This table collects the calculated mean nearest-neighbour distance, density of states near the Fermi level, Fermi velocity and density of 19 crystals that contain palladium. GPAW serves for all calculations, which use r2SCAN.

\begin{tabular}{lrrrrr}
\hline
crystal & structure & mean nearest-neighbour distance (Å) & DOS within 0.2 eV of the Fermi level (states/eV per atom) & mean Fermi velocity (×10⁵ m/s) & density (g/cm³) \\
\hline
PdPt & R-3m & 2.7707 & 1.792 & 3.5 & 16.48 \\
CoPdPtW & Pmmm & 2.6956 & 1.079 & 2.8 & 15.87 \\
Au2PdSn & P-6m2 & 2.7654 & 0.433 & 7.9 & 12.30 \\
Hf2ZnPd & Heusler & 2.8652 & 1.204 & 3.0 & 12.12 \\
FePd3 & Cu3Au type & 2.7373 & 0.562 & 4.0 & 10.74 \\
CdPd & CsCl type & 2.8064 & 0.381 & 8.4 & 10.68 \\
HfAlPd2 & Heusler & 2.7680 & 0.552 & 4.9 & 10.64 \\
PdPtTe2 & P-3m1 & 2.7989 & 0.483 & 5.7 & 10.59 \\
Pd2BiSb & P-6m2 & 2.7985 & 0.453 & 8.3 & 10.38 \\
Co2Pd & CdI2 type & 2.4872 & 0.792 & 3.9 & 10.00 \\
CoPd & CsCl type & 2.6147 & 0.788 & 4.0 & 9.98 \\
FeCo2Pd & I4/mmm & 2.5938 & 0.735 & 4.0 & 9.40 \\
CuPd2Sn & P-6m2 & 2.6195 & 0.381 & 6.7 & 9.10 \\
LiMgHgPd & F-43m & 2.8039 & 0.335 & 10.0 & 8.28 \\
PdTe2 & CdI2 type & 2.7170 & 0.460 & 6.6 & 8.05 \\
PdMoSi & half-Heusler & 2.5589 & 0.422 & 1.9 & 7.42 \\
Al2Pd & antifluorite & 2.5590 & 0.369 & 11.1 & 5.16 \\
LiAl2Pd & Heusler & 2.6295 & 0.213 & 11.2 & 4.96 \\
Li2AlPd & F-43m & 2.6326 & 0.350 & 9.0 & 4.35 \\
\hline
\end{tabular}

The density of states near the Fermi level and the Fermi velocity run in opposite directions: where the density of states near the Fermi level is higher, the Fermi velocity is usually lower. Compared with PdMoSi, FePd3 has a higher density of states near the Fermi level (0.562 states/eV per atom against 0.422 states/eV per atom), yet a higher Fermi velocity (4.0 ×10⁵ m/s against 1.9 ×10⁵ m/s), contrary to the trend. The table spans density of states near the Fermi level values between 0.213 states/eV per atom, for LiAl2Pd, and 1.792 states/eV per atom, for PdPt.